This table gives calculated values of the bulk modulus, formation energy and lattice parameter c for 7 crystals of space group C2/c that contain nitrogen. The calculations used MACE-MPA-0 and were carried out in MACE.

```
crystal    bulk modulus (GPa)  formation energy (eV/atom)   c (Å)
YSc2In2N5              173.21                      −1.008  5.7040
Y2C2N4O                134.04                      −1.308  6.0306
Hf2CrN3                210.71                      −1.331  5.4370
Ti2CrN3                232.56                      −1.333  5.1215
Ti3CN2                 284.23                      −1.524  5.2244
ZrTi2N3                243.35                      −1.706  5.3730
ZrHfTiN3               259.95                      −1.752  5.5000
```

The values of the bulk modulus span the interval between 134.04 GPa, found for Y2C2N4O, and 284.23 GPa, found for Ti3CN2. As a rule, though with some deviations, the crystals whose bulk modulus is higher are those whose formation energy is lower. A counterexample is provided by YSc2In2N5 and Y2C2N4O. With a bulk modulus of 173.21 GPa, YSc2In2N5 exceeds the 134.04 GPa of Y2C2N4O in this respect, yet its formation energy is higher: −1.008 eV/atom, as opposed to −1.308 eV/atom for Y2C2N4O. The 4 crystals that contain titanium have a mean bulk modulus of 255.02 GPa, while the remaining crystals have a mean of 172.65 GPa.